## Calculated formation energy, density and lattice parameter a for crystals with the antifluorite structure

Each row of the table is one of 6 crystals with the antifluorite structure. The columns hold formation energy, density and lattice parameter a, and these were computed in GPAW 26.7.0 with SCAN.

```
crystal	formation energy (eV/atom)	density (g/cm³)	a (Å)
In2Pt	-0.69	11.1	6.34
Cd2Pt	-0.31	11.0	6.33
Li2Se	-1.42	2.9	6.00
Al2Pt	-1.17	8.2	5.87
Al2Ru	-0.47	5.3	5.79
Al2Co	-0.26	4.3	5.59
```

The lattice parameter a and the density tend to move together. A crystal with a larger lattice parameter a usually has a higher density as well. Not every pair fits. Compare Li2Se (lattice parameter a 6.00 Å, density 2.9 g/cm³) with Al2Ru (lattice parameter a 5.79 Å, density 5.3 g/cm³). The lattice parameter a is larger for Li2Se, and yet the density is lower. The density is highest for In2Pt (11.1 g/cm³) and lowest for Li2Se (2.9 g/cm³). Averaged over the 3 crystals that contain platinum, the density is 10.1 g/cm³. Averaged over all other crystals, it is 4.2 g/cm³.